This table gives the estimated Vickers hardness, longitudinal speed of sound and volume per atom for 14 crystals that contain tin. The values come from calculations with SevenNet-0, done in SevenNet.

```
crystal      structure  estimated Vickers hardness (GPa)  longitudinal speed of sound (km/s)  volume per atom (Å³)
GeSn5N8             Pm                               5.3                                 5.1                 16.59
Si5SnC6           P3m1                              15.5                                 9.0                 11.48
GeSn       zinc blende                               1.8                                 3.3                 30.00
Ge3Sn3N8           P-6                               7.1                                 5.8                 14.91
Si4Ge5Sn            Cm                               3.6                                 4.8                 23.10
Si2Sn2C            R3m                               2.3                                 4.0                 20.84
Si2Ge3Sn         I-4m2                               2.9                                 4.3                 24.10
Si4GeSn3            R3                               2.2                                 4.0                 24.05
Si3GeSn6            Cm                               2.3                                 3.8                 29.58
Si5Sn3              R3                               1.7                                 3.8                 23.43
Si7Ge3Sn2         P3m1                               4.0                                 5.1                 23.31
Si3Sn3N8            C2                               9.8                                 6.8                 12.51
GeSn2N4            R3m                              11.3                                 6.1                 12.61
Si5Sn2C           Cmm2                               4.6                                 5.5                 20.46
```

In most cases, a higher estimated Vickers hardness goes with a higher longitudinal speed of sound. Si3GeSn6 does not fit the pattern when set beside Si4GeSn3. Its estimated Vickers hardness is higher (2.3 GPa against 2.2 GPa). Its longitudinal speed of sound is lower (3.8 km/s against 4.0 km/s). The longitudinal speed of sound is highest for Si5SnC6, with 9.0 km/s. It is lowest for GeSn, with 3.3 km/s. Among the crystals, 3 contain carbon. Their mean longitudinal speed of sound is 6.2 km/s, against 4.8 km/s for the rest.